We calculated the bulk modulus, Poisson's ratio and density of 8 crystals of space group Fm-3m with GFN1-xTB, running the calculations in tblite. The table gathers the results.

```
crystal,bulk modulus (GPa),Poisson's ratio,density (g/cm³)
AlPd7,141,0.4289,10.400
TiRh7,181,0.2592,11.251
Rh7Sn,213,0.2896,12.481
Rh7W,213,0.2936,13.015
Pt7Sn,206,0.4684,18.513
TiIr7,192,0.2181,19.338
Ir7W,221,0.2580,20.797
Ir7Sb,217,0.2484,21.514
```

- In this table, bulk modulus and density tend to move in the same direction, with a higher bulk modulus in most cases pairing with a higher density.
- Rh7Sn and TiIr7 run against this tendency. Rh7Sn has the higher bulk modulus of the two (213 GPa and 192 GPa), while its density is lower (12.481 g/cm³ and 19.338 g/cm³).
- Scanning the density column, you will find the largest value for Ir7Sb, at 21.514 g/cm³, and the smallest for AlPd7, at 10.400 g/cm³.
- Group the crystals by whether they contain iridium. The 3 that do have a mean density of 20.550 g/cm³, the others one of 13.132 g/cm³.